The gap between filled and empty levels and maximum shift of a host atom of 13 point defects in crystals that contain oxygen are shown below. They were computed with VASP 6.6.1 at the PBEsol level.

```
crystal,crystal structure,defect,gap between filled and empty levels (eV),max. shift of a host atom (Å)
WO3,ReO3 type,"Li interstitial, cell of 33 atoms",0.00,0.03
ZrHf2TiO8,Pm,"O vacancy (next to 2 Hf and 1 Zr), cell of 23 atoms",0.00,0.09
Mg4ZnCdO6,P2/m,"Mg vacancy (site 2 of 2), cell of 23 atoms",0.00,0.24
SiGeSnO6,P1,"H interstitial, cell of 28 atoms",0.00,0.40
CdAs2O6,P-31m,"As vacancy, cell of 26 atoms",0.02,0.10
Cs2NiO2,I4/mmm,"Ni interstitial, cell of 26 atoms",0.09,0.82
Ba2BiSbCl2O4,Amm2,"Cl vacancy (4-fold site), cell of 29 atoms",0.35,0.08
KYSO,Pmm2,"K vacancy, cell of 31 atoms",0.36,0.56
SiGeSn2O8,C2,"Sn interstitial, cell of 25 atoms",1.17,0.71
Li8PbO6,R-3,"O vacancy, cell of 29 atoms",1.47,0.60
MgZnO2,Cm,"O vacancy (site 5 of 6), cell of 23 atoms",1.91,0.22
HfSnO4,Cmmm,"Sn-on-Hf antisite, −0.75% biaxial strain in the (001) plane, cell of 24 atoms",2.23,0.01
SiGeN2O,Cm,"Kr interstitial, −2.25% biaxial strain in the (100) plane, cell of 31 atoms",3.58,0.36
```

The maximum shift of a host atom does not follow the gap between filled and empty levels in any clear way here.